Mean nearest-neighbour distance and band gap of sheets that contain indium

What the table holds is the mean nearest-neighbour distance and band gap of 7 sheets that contain indium, and every value comes from a WC calculation run in SIESTA 5.4.2.

| crystal | mean nearest-neighbour distance (Å) | band gap (eV) |
|---|---|---|
| GaInSeS | 2.52 | 1.940 |
| InSbTeSe2 | 2.83 | 0.658 |
| In4TeSeS2 | 2.60 | 1.430 |
| InSe | 2.66 | 1.678 |
| In2SeS | 2.59 | 1.973 |
| In2Se3 | 2.72 | 0.475 |
| InTe | 2.82 | 1.655 |

Nothing in the table has a band gap above that of In2SeS, 1.973 eV, or below that of In2Se3, 0.475 eV. Most of the time, the crystal with the larger mean nearest-neighbour distance is the one with the smaller band gap. Take InSbTeSe2 and In2Se3, though. The mean nearest-neighbour distance of InSbTeSe2 is larger, 2.83 Å to 2.72 Å, but its band gap, at 0.658 eV, is larger than the 0.475 eV of In2Se3. The 3 crystals that contain sulfur have a mean band gap of 1.781 eV, and the rest a mean of 1.117 eV. Similar mean nearest-neighbour distance doesn't mean similar band gap, as InSbTeSe2 (2.83 Å) and InTe (2.82 Å) show with a band gap of 0.658 eV and 1.655 eV respectively.